In this exercise we work with 8 crystals that contain oxygen, whose maximum atomic spin moments were computed at the LDA level in Quantum ESPRESSO. These values were computed on structures relaxed beforehand with PBE. Mean atomic masses need no calculation of this kind, since they follow from the formula.

```json
[
  {"crystal": "TiNbPb2O6 (P4/mmm)", "max. spin moment of an atom (μB)": 0.00, "mean atomic mass (u)": 65.12},
  {"crystal": "Sr2NiIrO6 (I4/m)", "max. spin moment of an atom (μB)": 0.00, "mean atomic mass (u)": 52.21},
  {"crystal": "TiTaO4 (Pmn2_1)", "max. spin moment of an atom (μB)": 0.15, "mean atomic mass (u)": 48.80},
  {"crystal": "ZrTi2NbO8 (C222)", "max. spin moment of an atom (μB)": 0.00, "mean atomic mass (u)": 33.99},
  {"crystal": "YSc2TiO6 (R32)", "max. spin moment of an atom (μB)": 0.60, "mean atomic mass (u)": 32.27},
  {"crystal": "Mn3O2F4 (Pmn2_1)", "max. spin moment of an atom (μB)": 3.60, "mean atomic mass (u)": 30.31},
  {"crystal": "MgCoO2 (Cm)", "max. spin moment of an atom (μB)": 2.13, "mean atomic mass (u)": 28.81},
  {"crystal": "Li2VCrO4 (C2/m)", "max. spin moment of an atom (μB)": 2.13, "mean atomic mass (u)": 22.60}
]
```

Splitting the table helps. For the 4 crystals that contain titanium, the mean maximum atomic spin moment is 0.19 μB, and for the remaining ones it is 1.96 μB. As a rule, though not without exceptions, a higher mean atomic mass goes with a smaller maximum atomic spin moment in this table. Mn3O2F4 runs against this trend. Its mean atomic mass is higher than that of Li2VCrO4 (30.31 u against 22.60 u), yet its maximum atomic spin moment is larger (3.60 μB against 2.13 μB).